This table holds calculated change in volume per atom and distance to the site's neighbours of 9 bismuth-doped crystals. Method: SevenNet-l3i5, program: SevenNet.

| crystal | crystal structure | defect | change in volume (%) | mean distance to neighbours (Å) |
|---|---|---|---|---|
| CuAgHgSiSe4 | I-4 | Bi-doped, cell of 32 atoms | 1.399 | 2.893 |
| Si9Ge | I-4 | Bi-doped, cell of 40 atoms | 1.717 | 2.656 |
| SiGe | zinc blende | Bi-doped, cell of 32 atoms | 2.402 | 2.677 |
| Ag2GeS3 | Cmc2_1 | Bi-doped, cell of 36 atoms | 2.455 | 2.660 |
| HfTi4N4 | I4/m | Bi-doped, cell of 36 atoms | 3.085 | 2.499 |
| Mg2SiO4 | P-3m1 | Bi-doped, cell of 42 atoms | 3.576 | 2.134 |
| TaNb2C3 | P2/m | Bi-doped, cell of 24 atoms | 3.596 | 2.373 |
| MnPbO4 | Cmmm | Bi-doped, −1.2% biaxial strain in the (001) plane, cell of 24 atoms | 3.611 | 2.145 |
| FeCo | CsCl type | Bi-doped, cell of 32 atoms | 3.652 | 2.614 |

- Where the distance to the site's neighbours is larger, the change in volume per atom is usually smaller.
- Compare Bi-doped FeCo and Bi-doped Mg2SiO4: the distance to the site's neighbours is larger for Bi-doped FeCo (2.614 Å, against 2.134 Å), but the change in volume per atom is larger (3.652 %, against 3.576 %).
- 3 crystals here contain germanium. Their distance to the site's neighbours averages 2.664 Å, against 2.443 Å for the others.
- Of all crystals here, Bi-doped CuAgHgSiSe4 has the largest distance to the site's neighbours and Bi-doped Mg2SiO4 the smallest.